The table below gives the formation energy and Fermi velocity of 17 crystals of two elements, as calculated with rev-vdW-DF2 in CP2K 2026.2.

| crystal | structure | formation energy (eV/atom) | mean Fermi velocity (×10⁵ m/s) |
|---|---|---|---|
| InN | WC type | 0.5156 | 4.016 |
| TaAs | wurtzite | 0.2278 | 4.228 |
| Na3N | ReO3 type | 0.1678 | 1.304 |
| TiTa | WC type | 0.1588 | 3.109 |
| TiTa | Cmmm | 0.0643 | 3.550 |
| InSn | CsCl type | 0.0328 | 12.523 |
| Ag3Pt | Cu3Au type | 0.0232 | 8.866 |
| Ta3Nb | Fm-3m | 0.0105 | 5.541 |
| TiAg | P4/nmm | -0.0448 | 3.879 |
| TaAs2 | I4/mmm | -0.2117 | 8.683 |
| WN | wurtzite | -0.3215 | 4.014 |
| TaPd3 | Cu3Au type | -0.3376 | 2.050 |
| TaPd2 | Immm | -0.4781 | 5.160 |
| AlRu | CsCl type | -0.5934 | 5.470 |
| AlRh | NiAs type | -0.7133 | 4.857 |
| Ca2N | R-3m | -0.8968 | 4.621 |
| ScCl2 | fluorite | -1.8110 | 1.176 |

The formation energy ranges from -1.8110 eV/atom for ScCl2 to 0.5156 eV/atom for InN. No clear relation between the formation energy and the Fermi velocity can be seen in this table.